Listed below are 9 crystals of space group P3m1 that contain nitrogen together with their lattice parameter a, density and band gap. These values were obtained from LDA calculations in GPAW. The mean atomic mass listed in the table is obtained from the formula and not from the calculations.

<table>
<tr><th>crystal</th><th>a (Å)</th><th>mean atomic mass (u)</th><th>density (g/cm³)</th><th>band gap (eV)</th></tr>
<tr><td>In6SbAs3N2</td><td>4.01</td><td>88.6</td><td>6.24</td><td>0.000</td></tr>
<tr><td>In2PN</td><td>3.77</td><td>68.7</td><td>5.85</td><td>0.000</td></tr>
<tr><td>Ga3SbN2</td><td>3.16</td><td>59.8</td><td>6.24</td><td>0.000</td></tr>
<tr><td>ZrZnN2</td><td>3.23</td><td>46.2</td><td>6.58</td><td>2.078</td></tr>
<tr><td>AlGa5PN5</td><td>3.26</td><td>39.7</td><td>5.28</td><td>0.000</td></tr>
<tr><td>InH2N</td><td>3.50</td><td>32.7</td><td>4.49</td><td>1.914</td></tr>
<tr><td>Al5InN6</td><td>3.15</td><td>27.8</td><td>4.20</td><td>1.597</td></tr>
<tr><td>GaH2N</td><td>3.20</td><td>21.4</td><td>3.56</td><td>3.436</td></tr>
<tr><td>AlH2N</td><td>3.12</td><td>10.8</td><td>1.93</td><td>4.161</td></tr>
</table>

The data indicate that band gap and mean atomic mass tend to move in opposite directions. A larger band gap is mostly accompanied by a lower mean atomic mass. This does not hold for ZrZnN2 and Al5InN6. The band gap is 2.078 eV for ZrZnN2 and 1.597 eV for Al5InN6, whereas the mean atomic mass is 46.2 u for ZrZnN2 and 27.8 u for Al5InN6, so that the mean atomic mass of ZrZnN2 is higher. A mean band gap of 3.170 eV is obtained for the 3 crystals that contain hydrogen, against 0.612 eV for all others. Substituting one element by its heavier group neighbours lowers the band gap step by step (AlH2N 4.161 eV, GaH2N 3.436 eV, InH2N 1.914 eV).

Calculated with LDA, band gaps usually come out smaller than in measurement.